Table of density of states near the Fermi level and density for crystals of space group P6_3/mmc

Listed below are 11 crystals of space group P6_3/mmc with their density of states near the Fermi level and density. These are calculated values, obtained with vdW-DF-cx in SIESTA 5.4.2.

```
crystal	DOS within 0.2 eV of the Fermi level (states/eV per atom)	density (g/cm³)
TiSn	0.44	5.2
MgCuSb	0.13	5.7
SrCuSb	0.12	6.0
Sc2Si	1.26	3.5
CaCuSb	0.08	5.5
Cu	0.30	9.2
Y2In	1.30	5.9
Co	0.91	9.3
NbS2	0.88	4.5
TaS2	0.76	7.1
NbSe2	0.96	6.2
```

The density of states near the Fermi level does not follow the density in any clear way here.